## Table of outward shift of the neighbours, maximum shift of a host atom, defect formation energy and density of states near the Fermi level: point defects in crystals that contain silicon

For 10 point defects in crystals that contain silicon, the following table gives the outward shift of the neighbours, maximum shift of a host atom, defect formation energy and density of states near the Fermi level. All values were calculated with PBEsol, using Quantum ESPRESSO.

\begin{tabular}{lrrrrrr}
\hline
crystal & crystal structure & defect & mean outward shift of neighbours (Å) & max. shift of a host atom (Å) & defect formation energy (eV) & DOS within 0.4 eV of the Fermi level (states/eV per atom) \\
\hline
NiMoSi & half-Heusler & Ni vacancy, cell of 23 atoms & -0.24 & 0.799 & -1.459 & 0.93 \\
TaSiC2 & P3m1 & C vacancy (site 2 of 6), cell of 35 atoms & -0.20 & 0.248 & 0.654 & 0.28 \\
PdPtSiGe & Pmn2\_1 & Pd vacancy, cell of 31 atoms & -0.09 & 0.227 & 1.531 & 0.28 \\
Ti5Si3C & P6\_3/mcm & C-on-Si antisite, cell of 36 atoms & -0.06 & 0.236 & 2.223 & 0.55 \\
Pt2SiGe & P4mm & Si-on-Ge antisite, cell of 32 atoms & -0.05 & 0.061 & -0.615 & 0.19 \\
Si3Ge2C & I-4m2 & C vacancy, cell of 29 atoms & -0.03 & 0.229 & -0.571 & 0.21 \\
ZrTiSi2 & Pmn2\_1 & Si vacancy (next to 2 Si, 3 Ti and 4 Zr), cell of 31 atoms & -0.02 & 0.105 & 3.051 & 0.50 \\
Zr3Ti2Si3 & P6\_3/mcm & Zr vacancy, cell of 31 atoms & -0.01 & 0.061 & 4.132 & 0.64 \\
NbW2Si5Ge & Cm & Ge-on-W antisite (next to 2 Ge and 8 Si), cell of 27 atoms & 0.09 & 0.142 & 4.202 & 0.26 \\
SrSi2 & R-3m & Si vacancy, cell of 35 atoms & 0.15 & 0.170 & 2.576 & 0.32 \\
\hline
\end{tabular}

Crystals with a larger outward shift of the neighbours mostly have a smaller maximum shift of a host atom. An exception is the Si vacancy in SrSi2: its outward shift of the neighbours is larger than that of the Si-on-Ge antisite in Pt2SiGe (0.15 Å against −0.05 Å), yet its maximum shift of a host atom is larger (0.170 Å against 0.061 Å). Each defect is taken to be neutral, and its energy is calculated for atoms exchanged with the pure elements.